Using SevenNet-l3i5 in SevenNet, we computed the maximum shift of a host atom and outward shift of the neighbours of 9 point defects in crystals that contain sulfur. The table summarizes what came out.

| crystal | crystal structure | defect | max. shift of a host atom (Å) | mean outward shift of neighbours (Å) |
|---|---|---|---|---|
| Ge2Sn2Se3S | R3m | S-on-Sn antisite (next to 3 Se), cell of 32 atoms | 0.36 | 0.017 |
| BeSO4 | I-4 | Be vacancy, cell of 29 atoms | 0.16 | 0.120 |
| Mg2Cd3Se4S | Imm2 | Cd vacancy (next to 1 S and 3 Se), cell of 29 atoms | 0.23 | -0.139 |
| Ga2SeS | – | S-on-Se antisite, sheet, cell of 36 atoms | 0.07 | -0.051 |
| ZnCd2HgS4 | P3m1 | Cd-on-Zn antisite, cell of 32 atoms | 0.16 | 0.140 |
| ZrTaS4 | – | S-on-Ta antisite, sheet, cell of 36 atoms | 0.18 | 0.115 |
| GaMo4S8 | F-43m | Ga-on-Mo antisite, cell of 26 atoms | 0.19 | 0.034 |
| Mg4TeSeS2 | P3m1 | Te-on-Se antisite, cell of 32 atoms | 0.15 | 0.137 |
| In2CS | R3m | In vacancy (4-fold site), cell of 27 atoms | 0.46 | 0.457 |

No clear trend links maximum shift of a host atom to outward shift of the neighbours in this set of crystals. Splitting the table by whether the crystals contain selenium gives a mean outward shift of the neighbours of -0.009 Å for those 4 crystals and 0.173 Å for the rest. The outward shift of the neighbours spans a range from -0.139 Å for the Cd vacancy in Mg2Cd3Se4S up to 0.457 Å for the In vacancy in In2CS.